Films that contain zirconium: surface energy and mean nearest-neighbour distance

All values in this table were calculated with PET-OMAD-S, using UPET 0.3.1. It covers the surface energy and mean nearest-neighbour distance of 15 films that contain zirconium.

```
crystal            crystal structure    film  surface energy (J/m²)  mean nearest-neighbour distance (Å)
ZrSi(100)                       Pnma  10.5 Å                   2.37                                2.570
ZrHfSe4(100)                   I-4m2  10.5 Å                   0.36                                2.541
ZrSi2(001)                      Cmcm   9.1 Å                   1.72                                2.523
ZrSiC2(11-20)                   P3m1   5.0 Å                   1.66                                1.948
ZrWSi2(010)                   Pmc2_1   5.0 Å                   2.12                                2.502
ZrHfSi2(010)                  P2_1/m   7.5 Å                   2.00                                2.543
ZrHfTiN3(010)                   Imm2   8.9 Å                   1.36                                2.138
Zr2Hf3N5(010)                   Immm   9.0 Å                   1.41                                2.188
ZrTe(11-20)                NiAs type   5.6 Å                   0.97                                2.824
Zr3Al(111)                Cu3Au type   5.1 Å                   1.62                                2.885
Zr2HfN3(110)                  I4/mmm   4.5 Å                   1.46                                2.185
ZrTiSi2(100)                  P2_1/m  10.3 Å                   1.89                                2.545
ZrTi2C(11-20)               P6_3/mmc   6.1 Å                   2.39                                2.256
ZrHfRu2Sb2(11-20)                R3m   4.4 Å                   1.48                                2.502
ZrO2(001)                     P2_1/c   7.8 Å                   1.44                                1.995
```

- No clear relation between the surface energy and the mean nearest-neighbour distance was found in this table.
- The mean surface energy was 1.96 J/m² among the 6 crystals that contain silicon and 1.39 J/m² among the rest.
- The surface energy ranged from 0.36 J/m² for ZrHfSe4(100) to 2.39 J/m² for ZrTi2C(11-20).